# Computed density and elastic constant C33 of crystals of space group R3m

For 10 crystals of space group R3m, the density and elastic constant C33 given here were obtained from calculations with rVV10, performed in the unnamed plane-wave code.

| crystal | density (g/cm³) | C33 (GPa) |
|---|---|---|
| ReTeS | 8.8 | 54.7 |
| ReSeS | 8.4 | 56.2 |
| BiSbTeSe2 | 6.6 | 46.7 |
| SnSb2Te2Se2 | 5.9 | 41.5 |
| GeSb2Te2Se2 | 5.8 | 48.9 |
| In2SeS | 4.9 | 38.5 |
| GeSb2S4 | 4.3 | 42.9 |
| TeCO | 3.3 | 43.5 |
| BN | 2.3 | 36.7 |
| BP | 2.1 | 25.9 |

The elastic constant C33 and the density vary largely in the same direction: a higher elastic constant C33 usually coincides with a higher density. TeCO and SnSb2Te2Se2 do not follow the tendency. The elastic constant C33 is 43.5 GPa for TeCO and 41.5 GPa for SnSb2Te2Se2, so higher for TeCO, while the density of TeCO (3.3 g/cm³) is lower than that of SnSb2Te2Se2 (5.9 g/cm³). Computations of this nature leave open whether every one of these crystals can be produced, and a number of them remain theoretical.